**Calculated band gap on the k-point mesh and formation energy for crystals of three elements**

This table holds calculated band gap on the k-point mesh and formation energy for 8 crystals of three elements. The method was PBE+U, run in VASP. Zero stands for any gap under 0.1 eV. Unlike the other values, the mean atomic mass is simply worked out from the formula.

```
crystal   structure  gap on the k-point mesh (eV)  mean atomic mass (u)  formation energy (eV/atom)
V3NO7           R3m                          1.22                    25                      −1.836
Na4Mn2O5       Fddd                          1.93                    26                      −1.891
MnZnF5         C2/c                          1.95                    31                      −2.678
Cr3SbO7         R3m                          0.85                    35                      −1.887
Mn3CdO6        Cmmm                          0.00                    37                      −1.758
GdMg3Ni8        R3m                          0.00                    58                      −0.276
GdAl3Ni2     P6/mmm                          0.00                    59                      −0.633
Gd2InPt2       Pbam                          0.00                   164                      −0.993
```

Crystals with a higher formation energy tend to have a smaller band gap on the k-point mesh. The rule is not strict. V3NO7 is an exception. Its formation energy is higher than that of Cr3SbO7 (−1.836 eV/atom against −1.887 eV/atom). Yet its band gap on the k-point mesh is larger: 1.22 eV against 0.85 eV. Split the table in two. The 3 crystals that contain gadolinium have a mean band gap on the k-point mesh of 0.00 eV. The others have a mean of 1.19 eV.